### Crystals that contain titanium: formation energy and volume per atom

Below are calculated formation energy and volume per atom for 18 crystals that contain titanium. Method: PBEsol, program: SIESTA 5.4.2. The mean atomic mass column isn't a calculated result. It follows directly from the formula.

```
crystal     structure  formation energy (eV/atom)  mean atomic mass (u)  volume per atom (Å³)
Ti2WSiO8           Pm                      -2.852                    36                   9.9
HfTiN2           Pmmn                      -2.171                    64                  10.5
Ti3TaSi3Ge       Pmm2                      -0.520                    60                  15.0
TiZnF6            R-3                      -3.134                    28                  12.4
Sr2TiRuO6       Fm-3m                      -2.749                    42                  11.9
HfTi2NbSi8         Pm                      -0.631                    49                  14.7
TiNb3N4         Pm-3m                      -1.582                    48                  10.3
Ti3Ru            Cmcm                      -0.381                    61                  15.2
Ti2SiN       P6_3/mmc                      -1.518                    34                  12.1
TiW3             R-3m                      -0.074                   150                  15.6
TiPbS4           Cmmm                      -0.649                    64                  23.0
TiCo2MoSi2     P2_1/m                      -0.748                    53                  12.5
HfTiZnPd         P4mm                      -0.390                   100                  16.2
TiAl2Cu        P4/mmm                      -0.351                    41                  14.3
Zr3HfTi2N6       Amm2                      -2.158                    53                  11.1
TiFe3O6            R3                      -1.872                    31                   9.7
Ti2RuBiO6          R3                      -2.065                    50                  11.4
TiMo2N3          P2/m                      -1.083                    47                   9.8
```

Of all the crystals here, TiFe3O6 has the smallest volume per atom, 9.7 Å³, and TiPbS4 the largest, 23.0 Å³. On the whole, formation energy goes up with volume per atom: where the volume per atom is larger, the formation energy tends to be higher too. This does not hold for TiZnF6 and TiMo2N3, though: the volume per atom of TiZnF6 is larger (12.4 Å³ compared with 9.8 Å³), yet its formation energy is lower than that of TiMo2N3 (-3.134 eV/atom compared with -1.083 eV/atom). With volume per atom values of 12.4 Å³ and 12.5 Å³, TiZnF6 and TiCo2MoSi2 are almost level. Their formation energy is not, at -3.134 eV/atom for TiZnF6 and -0.748 eV/atom for TiCo2MoSi2. The 5 crystals that contain nitrogen have a mean volume per atom of 10.8 Å³, the others one of 14.0 Å³.

Keep in mind that some of these crystals exist only on paper. Calculations of this kind don't show which ones can be made.